Calculated static permittivity, maximum zone-centre phonon frequency without LO shift, electronic permittivity and volume per atom of crystals with the zinc-blende structure

For 8 crystals with the zinc-blende structure, the static permittivity, maximum zone-centre phonon frequency without LO shift, electronic permittivity and volume per atom given below were calculated with PBE using VASP 6.6.1.

```
crystal  static relative permittivity  max. phonon at Γ, no LO shift (cm⁻¹)  electronic relative permittivity  volume per atom (Å³)
MgO                               6.0                                484.43                             3.030                12.226
TlI                               6.5                                 59.54                             3.435                62.622
TlBr                              6.7                                 70.02                             3.114                52.708
TlCl                              6.8                                 96.90                             2.889                46.653
BeO                               7.3                                693.18                             3.106                 7.015
AgI                               7.4                                 89.90                             5.089                36.337
TlF                               8.5                                137.00                             3.112                29.035
ScN                              13.4                                483.16                             6.646                14.661
```

Of all entries, the largest volume per atom belongs to TlI (62.622 Å³) and the smallest volume per atom to BeO (7.015 Å³). A higher maximum zone-centre phonon frequency without LO shift tends to go with a smaller volume per atom, although not in every case. TlCl has a higher maximum zone-centre phonon frequency without LO shift than AgI (96.90 cm⁻¹ against 89.90 cm⁻¹), yet its volume per atom is larger, at 46.653 Å³ against 36.337 Å³.